Below are 6 crystals of space group P-6m2, each with its elastic constant C33, elastic constant C13 and maximum zone-centre phonon frequency without LO shift as calculated with HSE06 in the unnamed code.

| crystal | C33 (GPa) | C13 (GPa) | max. phonon at Γ, no LO shift (cm⁻¹) |
|---|---|---|---|
| Ta3MoN4 | 870 | 175.7 | 640.0 |
| Ti3MoN4 | 869 | 108.9 | 606.7 |
| TaRuGe | 452 | 103.4 | 276.9 |
| Sr2NiCuP2 | 121 | 35.2 | 287.9 |
| Sr2NiCuAs2 | 101 | 29.7 | 223.4 |
| Sr2NiCuSb2 | 77 | 24.8 | 205.4 |

Crystals with a higher maximum zone-centre phonon frequency without LO shift mostly have a higher elastic constant C33 too. Compare Sr2NiCuP2 and TaRuGe. The maximum zone-centre phonon frequency without LO shift of Sr2NiCuP2 is higher, 287.9 cm⁻¹ against 276.9 cm⁻¹, but its elastic constant C33 is lower: 121 GPa against 452 GPa. The maximum zone-centre phonon frequency without LO shift falls steadily down the group: Sr2NiCuP2 287.9 cm⁻¹, Sr2NiCuAs2 223.4 cm⁻¹, Sr2NiCuSb2 205.4 cm⁻¹.